Crystals that contain strontium: computed elastic constant C12 and shear modulus

Below you find the elastic constant C12 and shear modulus for 14 crystals that contain strontium. The numbers are calculated values. We used PET-OMat-S in UPET.

```
crystal	C12 (GPa)	shear modulus (GPa)
SrZnCuGe2 (I-4m2)	25.35	35.4
Sr4P3 (I-43d)	17.77	19.1
Sr2ZrHfO6 (P4/mmm)	121.35	93.4
Sr2HfPbO6 (P4/mmm)	62.97	73.5
SrHfZn6Ge3 (P-6)	53.76	32.2
SrCaO2 (P4/mmm)	52.36	62.4
SrSi2 (CdI2 type)	41.43	38.4
Sr4Pb3 (I-43d)	11.14	5.8
Sr2VAlO6 (P4/mmm)	108.98	103.3
SrScMnFeO6 (R3)	111.74	75.9
Sr2CrAgO4 (P4/mmm)	103.20	53.5
Sr4As3 (I-43d)	15.43	17.0
SrNi2O6 (P-31m)	77.82	34.3
Sr10As5Br4Cl (R-3m)	16.41	15.0
```

Crystals with a higher shear modulus tend to have a higher elastic constant C12 as well. Take SrCaO2 and SrNi2O6. The shear modulus of SrCaO2 is higher, 62.4 GPa against 34.3 GPa. But its elastic constant C12 is lower, 52.36 GPa against 77.82 GPa. Also look at SrZnCuGe2 and SrHfZn6Ge3. With 35.4 GPa, SrZnCuGe2 has a higher shear modulus than SrHfZn6Ge3, which has 32.2 GPa. The elastic constant C12 does not follow. It is 25.35 GPa for SrZnCuGe2 and 53.76 GPa for SrHfZn6Ge3. So the elastic constant C12 of SrZnCuGe2 is lower.